Below are calculated formation energy, minimum direct gap and mean nearest-neighbour distance for 8 crystals that contain aluminium. The calculations used PBE+D4 and ran in CP2K.

```
crystal     structure  formation energy (eV/atom)  minimum direct gap (eV)  mean nearest-neighbour distance (Å)
Al2AsP             Cm                      -0.510                      1.8                                 2.39
AlGa2In3P6       P31m                      -0.313                      1.0                                 2.41
AlGa2As2P       I-4m2                      -0.382                      1.3                                 2.41
RbLaAl2As2         Pm                      -0.391                      0.2                                 2.78
AlGa2Sb3         P3m1                      -0.093                      0.3                                 2.66
Al2SiO5          Pnma                      -2.951                      5.3                                 1.68
Al2AsP          P-4m2                      -0.510                      1.5                                 2.39
AlTlP2            R3m                      -0.157                      0.5                                 2.42
```

The minimum direct gap ranges from 0.2 eV for RbLaAl2As2 up to 5.3 eV for Al2SiO5. In most cases, the crystal with the larger minimum direct gap has the smaller mean nearest-neighbour distance.